For 9 crystals of three elements, the following table gives the volume per atom and density as calculated with revTPSS in VASP 6.6.1. Unlike the other values, the mean atomic mass follows from the formula and requires no calculation.

```
crystal               volume per atom (Å³)  density (g/cm³)  mean atomic mass (u)
Ca3PCl3 (Pm-3m)                     26.298             2.32                    37
Mg4SiGe (P4/mmm)                    21.439             2.56                    33
CaAgAs (P-62m)                      21.062             5.86                    74
Mg3TeC (Pm-3m)                      18.033             3.91                    43
Rb3NbO8 (I-42m)                     17.444             3.79                    40
Zr3Ti2Si3 (P6_3/mcm)                17.204             5.47                    57
TaCo2Mo (Cmmm)                      13.128            12.48                    99
Ni4SiGe3 (Pm)                       12.410             8.04                    60
TaNb7C8 (Fmm2)                      11.483             8.38                    58
```

Ca3PCl3 has the largest volume per atom in the table, 26.298 Å³, and TaNb7C8 has the smallest, 11.483 Å³. The table shows a general tendency for the density to decrease as the volume per atom increases, although not in every case. An exception is CaAgAs: its volume per atom of 21.062 Å³ is larger than that of Rb3NbO8 (17.444 Å³), while its density of 5.86 g/cm³ is higher than that of Rb3NbO8 (3.79 g/cm³). A larger volume per atom alone would make CaAgAs less dense than Rb3NbO8. Its heavier atoms, at 74 u on average compared with 40 u, reverse this and make CaAgAs the denser of the two.